Computed values of work function, surface energy, mean nearest-neighbour distance and density of states near the Fermi level for films with (0001) faces

The table lists the work function, surface energy, mean nearest-neighbour distance and density of states near the Fermi level of 10 films with (0001) faces, as calculated with PBE in GPAW 26.7.0.

\begin{tabular}{lrrrrrr}
\hline
crystal & crystal structure & film & work function (eV) & surface energy (J/m²) & mean nearest-neighbour distance (Å) & DOS within 0.2 eV of the Fermi level (states/eV per atom) \\
\hline
Ni(0001) & hcp & 4.1 Å & 5.04 & 1.821 & 2.4456 & 1.9 \\
Pd2Rh(0001) & CdI2 type & 6.7 Å & 5.07 & 1.341 & 2.7285 & 2.1 \\
Zr(0001) & hcp & 15.5 Å & 4.19 & 1.607 & 3.0970 & 1.3 \\
Ti3Se4(0001) & P6\_3/m & 8.9 Å & 4.48 & 0.763 & 2.5007 & 0.8 \\
Ti(0001) & hcp & 9.3 Å & 4.44 & 1.966 & 2.7438 & 1.7 \\
Zn(0001) & hcp & 7.4 Å & 4.34 & 0.354 & 2.6563 & 0.2 \\
LiAg2(0001) & P-3m1 & 20.6 Å & 3.98 & 0.563 & 2.7668 & 0.3 \\
Al(0001) & P6\_3/mmc & 16.5 Å & 4.09 & 0.819 & 2.8423 & 0.4 \\
CuS(0001) & P6\_3/mmc & 22.0 Å & 3.74 & 0.554 & 2.2241 & 0.3 \\
ScHf3(0001) & P6\_3/mmc & 5.0 Å & 4.00 & 1.545 & 2.9249 & 1.8 \\
\hline
\end{tabular}

The surface energy is mostly higher where the density of states near the Fermi level is higher. This tendency is not followed by Pd2Rh(0001) and Ti(0001). Although Pd2Rh(0001) has the higher density of states near the Fermi level (2.1 states/eV per atom against 1.7 states/eV per atom), its surface energy is lower (1.341 J/m² against 1.966 J/m²). The highest density of states near the Fermi level in the table is found for Pd2Rh(0001) (2.1 states/eV per atom), the lowest for Zn(0001) (0.2 states/eV per atom).